Results for crystals that contain tungsten: volume per atom and density

I've put the volume per atom and density of 12 crystals that contain tungsten into the table below. The figures come from r2SCAN calculations run in VASP. Just to be clear, the mean atomic masses are not computed results but are simply derived from the formulae. Calculations of this kind can't tell us whether all of these crystals can actually be made, and some of them exist only on paper.

```
crystal    structure  mean atomic mass (u)  volume per atom (Å³)  density (g/cm³)
WSiO4           Pmm2                    46                  9.80             7.79
Ru3WO8          P2/m                    51                 10.74             7.92
V2WC3          P-62c                    54                  9.67             9.21
WMoO4           Cmmm                    57                 11.04             8.62
TaCr2WP4        Amm2                    74                 13.70             8.98
ZrAlWC         P-3m1                    79                 15.01             8.68
W4Mo3N7        P-6m2                    80                 10.22            13.01
TiTa4WC6        C2/m                    86                 10.86            13.09
Nb5Ga2W        P-4m2                    98                 16.83             9.72
CdWSe4          Pnc2                   102                 23.62             7.17
W2Ge          I4/mcm                   147                 15.29            15.94
NiW3      Cu3Au type                   153                 14.43            17.55
```

If you compare two crystals, the one with the higher mean atomic mass usually has the larger volume per atom as well. There are exceptions, such as W4Mo3N7 compared with WMoO4. The mean atomic mass is higher for W4Mo3N7, at 80 u rather than 57 u, and yet the volume per atom is smaller, at 10.22 Å³ rather than 11.04 Å³. NiW3 is another exception: its mean atomic mass is higher than that of Nb5Ga2W (153 u against 98 u), yet its volume per atom is smaller (14.43 Å³ against 16.83 Å³). The mean volume per atom is 10.53 Å³ for the 3 crystals that contain oxygen and 14.40 Å³ for all the others.